Minimum direct gap and mean nearest-neighbour distance of films that contain niobium

The table below lists 8 films that contain niobium with their minimum direct gap and mean nearest-neighbour distance, all calculated with PBE in the unnamed code.

| crystal | crystal structure | film | minimum direct gap (eV) | mean nearest-neighbour distance (Å) |
|---|---|---|---|---|
| TaNbO5(010) | P2_1/m | 5.8 Å | 2.5 | 1.869 |
| LiNbO3(11-20) | R3c | 7.8 Å | 3.1 | 1.877 |
| NaNbO3(10-11) | R-3 | 13.4 Å | 4.0 | 1.975 |
| Sc2TaNbO8(010) | Cmmm | 10.4 Å | 2.0 | 1.984 |
| Ba2YNbO6(110) | Fm-3m | 6.0 Å | 2.3 | 2.120 |
| NbN(110) | I4_1md | 13.4 Å | 0.4 | 2.175 |
| Nb2S5(100) | C2 | 7.8 Å | 1.0 | 2.281 |
| Nb2Se3(010) | P2_1/m | 5.2 Å | 0.3 | 2.534 |

- Crystals with a larger mean nearest-neighbour distance mostly have a smaller minimum direct gap, although this is a tendency rather than a strict rule.
- Compare NaNbO3(10-11) with TaNbO5(010). Although the mean nearest-neighbour distance of NaNbO3(10-11) (1.975 Å) is larger than that of TaNbO5(010) (1.869 Å), the minimum direct gap of NaNbO3(10-11) (4.0 eV) is larger than that of TaNbO5(010) (2.5 eV).
- The mean nearest-neighbour distance of NaNbO3(10-11) (1.975 Å) is close to that of Sc2TaNbO8(010) (1.984 Å). Their minimum direct gap, however, is quite different, 4.0 eV for NaNbO3(10-11) and 2.0 eV for Sc2TaNbO8(010).